Results for crystals of space group R32: net spin moment per atom and mean nearest-neighbour distance

For 14 crystals of space group R32, the net spin moment per atom and mean nearest-neighbour distance were calculated with PBE in VASP. The results are given in the following table. Unlike the other columns, the mean atomic mass derives from the chemical formula alone.

| crystal | mean atomic mass (u) | net moment per atom (μB) | mean nearest-neighbour distance (Å) |
|---|---|---|---|
| CaRu2SnO6 | 45.69 | 0.243 | 2.0680 |
| Sc2TiAlO6 | 26.08 | 0.100 | 1.8742 |
| GdGa3B4O12 | 30.08 | 0.350 | 1.5198 |
| CaHfRu2O6 | 51.67 | 0.199 | 2.0398 |
| GaFeO3 | 34.71 | 1.000 | 1.9670 |
| LiFe2CuO6 | 27.82 | 0.600 | 1.8854 |
| CrBiO3 | 61.79 | 0.600 | 2.1002 |
| YSc2TiO6 | 32.27 | 0.100 | 2.0169 |
| CrFeO3 | 31.17 | 0.000 | 1.9502 |
| Fe3Au3O8 | 63.32 | 0.573 | 1.9114 |
| Mn6TeSe5 | 71.01 | 0.000 | 2.6402 |
| Ti2NbPbO6 | 49.18 | 0.088 | 2.0063 |
| LiFeC2O6 | 18.28 | 0.500 | 1.4692 |
| BaHfTi2O6 | 50.75 | 0.168 | 2.0376 |

The mean nearest-neighbour distance ranges from 1.4692 Å for LiFeC2O6 to 2.6402 Å for Mn6TeSe5. A tendency is apparent: where the mean nearest-neighbour distance is larger, the mean atomic mass is usually higher as well. One exception is CaRu2SnO6, compared with Fe3Au3O8. Although the mean nearest-neighbour distance of CaRu2SnO6 is larger (2.0680 Å against 1.9114 Å), its mean atomic mass (45.69 u) is lower than that of Fe3Au3O8 (63.32 u).